# Crystals that contain indium: calculated bulk modulus, Poisson's ratio, mean nearest-neighbour distance and transverse speed of sound

The following table contains calculated values of the bulk modulus, Poisson's ratio, mean nearest-neighbour distance and transverse speed of sound for 11 crystals that contain indium. The calculations were performed in UPET 0.3.1 with PET-MAD-S 1.6.

<table>
<tr><th>crystal</th><th>bulk modulus (GPa)</th><th>Poisson's ratio</th><th>mean nearest-neighbour distance (Å)</th><th>transverse speed of sound (km/s)</th></tr>
<tr><td>NbInSi2O8 (I-4m2)</td><td>224.0</td><td>0.3100</td><td>1.704</td><td>4.370</td></tr>
<tr><td>InIrBi (half-Heusler)</td><td>99.7</td><td>0.3517</td><td>2.824</td><td>1.630</td></tr>
<tr><td>Al2Ga3In2BP8 (Pm)</td><td>81.2</td><td>0.2516</td><td>2.294</td><td>3.551</td></tr>
<tr><td>VInPb2O6 (Amm2)</td><td>75.8</td><td>0.3461</td><td>1.962</td><td>1.820</td></tr>
<tr><td>AlInSbN (Cm)</td><td>54.3</td><td>0.3024</td><td>2.175</td><td>2.076</td></tr>
<tr><td>In7Sb2As4P (R3m)</td><td>52.4</td><td>0.3031</td><td>2.647</td><td>2.079</td></tr>
<tr><td>In2SbP (P-4m2)</td><td>52.4</td><td>0.3002</td><td>2.650</td><td>2.140</td></tr>
<tr><td>InSb (R-3m)</td><td>50.6</td><td>0.2795</td><td>3.039</td><td>1.934</td></tr>
<tr><td>Ga2In2Sb3P (R3m)</td><td>47.3</td><td>0.2841</td><td>2.634</td><td>2.115</td></tr>
<tr><td>Ga2InBi2P (P3m1)</td><td>44.3</td><td>0.2911</td><td>2.602</td><td>1.819</td></tr>
<tr><td>GaInAu2S6 (P1)</td><td>26.6</td><td>0.2268</td><td>2.370</td><td>1.783</td></tr>
</table>

A tendency is apparent: where the Poisson's ratio is higher, the bulk modulus is usually higher as well. This does not hold for In7Sb2As4P and Al2Ga3In2BP8. The Poisson's ratio is 0.3031 for In7Sb2As4P and 0.2516 for Al2Ga3In2BP8, whereas the bulk modulus is 52.4 GPa for In7Sb2As4P and 81.2 GPa for Al2Ga3In2BP8, so that the bulk modulus of In7Sb2As4P is lower.

For the 4 crystals in the table that contain gallium, the mean Poisson's ratio amounts to 0.2634. The remaining crystals average 0.3133. The highest Poisson's ratio in the table belongs to InIrBi (0.3517). The lowest belongs to GaInAu2S6 (0.2268).